Each row holds one of 8 point defects in crystals that contain magnesium. The columns give the change in volume per atom and distance to the site's neighbours, calculated with SCAN in VASP 6.6.1.

| crystal | crystal structure | defect | change in volume (%) | mean distance to neighbours (Å) |
|---|---|---|---|---|
| Mg7ZnO8 | P2/m | 14.3% Li | -1.262 | 2.13 |
| Mg2ZnCdO4 | P4mm | Sb-doped, cell of 32 atoms | 4.024 | 2.29 |
| MgGeP2 | I-42d | Ga-doped, cell of 32 atoms | -0.664 | 2.41 |
| MgZn2CdO4 | R3m | 25% P | 10.441 | 2.49 |
| MgTe | Imm2 | As-doped, +0.5% biaxial strain in the (110) plane, cell of 32 atoms | -1.493 | 2.64 |
| Mg2Si | antifluorite | P-doped, cell of 24 atoms | -0.957 | 2.77 |
| Mg2Sn | antifluorite | Al-doped, cell of 24 atoms | -0.656 | 2.83 |
| MgPb2 | P-6m2 | 25% Au | -1.025 | 3.23 |

These data show no clear dependence of the change in volume per atom on the distance to the site's neighbours. Split the table by whether the crystals contain oxygen. The 3 that do have a mean distance to the site's neighbours of 2.30 Å. The others average 2.78 Å. MgPb2 with 25% Au has the largest distance to the site's neighbours, with 3.23 Å. Mg7ZnO8 with 14.3% Li has the smallest, with 2.13 Å.